## Films that contain tellurium: calculated minimum direct gap and ionisation energy

The table below lists the minimum direct gap and ionisation energy of 11 films that contain tellurium, all calculated with AM05 in SIESTA 5.4.2. All structures were first relaxed with PBEsol and then used as they were.

```
crystal             crystal structure    film  minimum direct gap (eV)  ionisation energy (eV)
Zn5Te2Se2S(11-20)                 R3m   4.1 Å                    3.055                    5.55
Cd2Hg2Te3Se(11-20)               P3m1   9.1 Å                    1.344                    5.31
GaCuTeS(11-20)                    R3m   4.0 Å                    1.885                    5.24
Cd3Te2Se(100)                   I-4m2   9.0 Å                    1.528                    5.24
ScZn2Te3H(11-20)                P-6m2   5.8 Å                    0.753                    5.03
CdHg2Te3(010)                    Imm2  13.8 Å                    0.848                    4.93
YInTeSe(11-20)                    R3m   4.2 Å                    1.762                    4.79
Ge3TeSeS(11-20)                  P3m1   9.9 Å                    0.765                    4.65
GeSn4Te4Se(11-20)                 R3m   4.3 Å                    0.841                    4.45
Pb3Te2Se(110)                  I4/mmm   6.3 Å                    1.072                    4.39
SnPb2TeSe2(010)                  Imm2   9.3 Å                    0.602                    4.22
```

The minimum direct gap is largest for Zn5Te2Se2S(11-20) (3.055 eV) and smallest for SnPb2TeSe2(010) (0.602 eV). As a rule, crystals with a higher ionisation energy also tend to have a larger minimum direct gap, though the tendency is not strict.

Compare ScZn2Te3H(11-20) with Pb3Te2Se(110). Although ScZn2Te3H(11-20) has the higher ionisation energy (5.03 eV versus 4.39 eV), its minimum direct gap of 0.753 eV is smaller than that of Pb3Te2Se(110), which is 1.072 eV. Another case is Cd2Hg2Te3Se(11-20) compared with YInTeSe(11-20). Although Cd2Hg2Te3Se(11-20) has a higher ionisation energy (5.31 eV versus 4.79 eV), its minimum direct gap (1.344 eV) is smaller than that of YInTeSe(11-20) (1.762 eV). For the 3 crystals that contain sulfur, the minimum direct gap averages 1.902 eV. The other crystals in the table average 1.094 eV.